Crystals that contain titanium: minimum direct gaps

This table lists the minimum direct gaps of 11 crystals that contain titanium, as calculated with LAK in VASP. The crystal structures had been relaxed with PBEsol before these calculations. The mean atomic mass is not a calculated result but follows from the formula.

| crystal | minimum direct gap (eV) | mean atomic mass (u) |
|---|---|---|
| TiSiN2O (Cc) | 3.0 | 23.99 |
| Na2TiMoO6 (R3) | 2.4 | 28.58 |
| SrTiO3 (Imma) | 2.6 | 36.70 |
| Ti2CdSnO6 (R3) | 2.1 | 42.28 |
| HfTiO4 (Pmmn) | 2.9 | 48.39 |
| Ba3ZrTi2O9 (P4mm) | 2.6 | 49.53 |
| Ba2ZrTiO6 (Fm-3m) | 3.0 | 50.97 |
| Ba3Ti2SnO9 (P4/mmm) | 2.6 | 51.36 |
| HfTiSn2O6 (P4/mmm) | 1.5 | 55.98 |
| PbTiO3 (I4/m) | 2.7 | 60.61 |
| SrHfTiPbO6 (I-4) | 3.3 | 61.72 |

No clear relation between mean atomic mass and minimum direct gap can be seen in this table.